This section reports mean nearest-neighbour distance and work function of 9 films with (11-20) faces, computed with LDA in SIESTA.

| crystal | crystal structure | film | mean nearest-neighbour distance (Å) | work function (eV) |
|---|---|---|---|---|
| BeGeAs2(11-20) | R3m | 5.7 Å | 2.27 | 5.503 |
| VP(11-20) | NiAs type | 11.0 Å | 2.31 | 4.547 |
| AlP(11-20) | NiAs type | 5.4 Å | 2.40 | 5.410 |
| Ni3Cu2Pt(11-20) | – | 7 Å, Pt at the surface | 2.41 | 4.995 |
| Li2AuPt3(11-20) | – | 8 Å, Au at the surface | 2.56 | 5.145 |
| AuPt(11-20) | WC type | 6.9 Å | 2.65 | 5.220 |
| Zr2AuIrSn2(11-20) | R3m | 6.8 Å | 2.67 | 4.260 |
| InAg(11-20) | WC type | 4.8 Å | 2.78 | 4.418 |
| Pb2TeSe(11-20) | R-3m | 6.7 Å | 3.03 | 4.540 |

In general, the mean nearest-neighbour distance is smaller where the work function is larger. The relation is a tendency, not a rule. AuPt(11-20) and VP(11-20) do not follow this tendency. AuPt(11-20) has the larger work function (5.220 eV against 4.547 eV), but its mean nearest-neighbour distance (2.65 Å) is larger than that of VP(11-20) (2.31 Å). At the upper end of the work function range is BeGeAs2(11-20) with 5.503 eV. At the lower end is Zr2AuIrSn2(11-20) with 4.260 eV.